Below, 8 sheets that contain sulfur are compared by their band gap and mean nearest-neighbour distance, each calculated with HSE06 as implemented in VASP 6.6.1.

| crystal | band gap (eV) | mean nearest-neighbour distance (Å) |
|---|---|---|
| GeBiSbS4 | 0.527 | 2.568 |
| Mo2SeS3 | 2.180 | 2.405 |
| Mo2Te2SeS | 1.802 | 2.512 |
| InSiS3 | 2.907 | 2.239 |
| Mo4TeSe2S5 | 2.063 | 2.431 |
| W2TeS3 | 2.143 | 2.443 |
| TaMoSe2S2 | 0.000 | 2.452 |
| Ge2Bi2S5 | 1.171 | 2.714 |

The largest band gap in the table belongs to InSiS3 (2.907 eV), and the smallest to TaMoSe2S2 (0.000 eV). Looking down the table, the crystals with a larger band gap mostly show a smaller mean nearest-neighbour distance. Still, there are departures from the trend, such as Ge2Bi2S5 and TaMoSe2S2. Here Ge2Bi2S5 has the larger band gap, at 1.171 eV against 0.000 eV, while its mean nearest-neighbour distance is larger, at 2.714 Å against 2.452 Å.